The following table summarises calculated minimum direct gap and ionisation energy for 7 films with (0001) faces, obtained with PBE+D3(BJ) in GPAW. The crystal structures used here had been relaxed beforehand with PBE.

```
crystal        crystal structure                    film  minimum direct gap (eV)  ionisation energy (eV)
Ga2O3(0001)                 R-3c                   9.1 Å                    2.687                     6.8
Si2SO3(0001)                   –   7 Å, S at the surface                    2.935                     6.8
GaInO3(0001)                 R-3                  19.1 Å                    1.543                     6.2
Si2SeO3(0001)                  –  7 Å, Se at the surface                    2.484                     6.1
Sn(0001)                P6_3/mmc         7.7 Å, H-capped                    0.191                     4.6
Te(0001)                  P3_121                   6.0 Å                    0.854                     5.7
SiO2(0001)                P3_221                   5.5 Å                    3.687                     8.0
```

The ionisation energy ranges from 4.6 eV for Sn(0001) to 8.0 eV for SiO2(0001). On the whole, the minimum direct gap follows the ionisation energy, with crystals of higher ionisation energy mostly showing a larger minimum direct gap. Comparing GaInO3(0001) with Si2SeO3(0001) shows a departure from the tendency: GaInO3(0001) has the higher ionisation energy (6.2 eV versus 6.1 eV) but the smaller minimum direct gap (1.543 eV versus 2.484 eV). The 3 crystals that contain silicon have a mean ionisation energy of 7.0 eV, while the mean for the remaining crystals is 5.8 eV.